**Density of states near the Fermi level, net spin moment per atom and formation energy of crystals of space group P2/m that contain platinum**

The following table contains calculated values of density of states near the Fermi level, net spin moment per atom and formation energy for 10 crystals of space group P2/m that contain platinum. The calculations were carried out in GPAW 26.7.0 with PBEsol.

```
crystal     DOS within 0.2 eV of the Fermi level (states/eV per atom)  net moment per atom (μB)  formation energy (eV/atom)
FeCoNiPt                                                         0.88                      1.35                       −0.06
FeNiPtIr                                                         1.09                      1.02                       −0.03
FeCo2Pt                                                          0.91                      1.60                       −0.03
CoNiPt2                                                          1.24                      0.79                       −0.02
Co4PdPt2Ir                                                       1.11                      1.07                        0.04
FeNiPdPt                                                         1.07                      1.10                       −0.09
Co4PdPt2Ru                                                       1.28                      1.03                        0.08
Fe3NiPt3Ir                                                       0.77                      1.31                       −0.08
FeNiPt2                                                          0.94                      1.08                       −0.10
Co5Pt                                                            1.08                      1.43                        0.01
```

The lowest density of states near the Fermi level in this set, 0.77 states/eV per atom, belongs to Fe3NiPt3Ir, and the highest density of states near the Fermi level, 1.28 states/eV per atom, belongs to Co4PdPt2Ru. When the crystals are compared in pairs, the one with the higher density of states near the Fermi level usually also has the higher formation energy.

An exception to this tendency is formed by FeNiPdPt and FeCoNiPt. The density of states near the Fermi level of FeNiPdPt is higher (1.07 states/eV per atom against 0.88 states/eV per atom), yet its formation energy (−0.09 eV/atom) is lower than that of FeCoNiPt (−0.06 eV/atom). The table can be split into the 6 crystals that contain iron and the rest. The mean density of states near the Fermi level is 0.94 states/eV per atom for the first group and 1.18 states/eV per atom for the second. It should be kept in mind that such calculations cannot tell whether every crystal listed here can actually be made. Some are known only from calculations.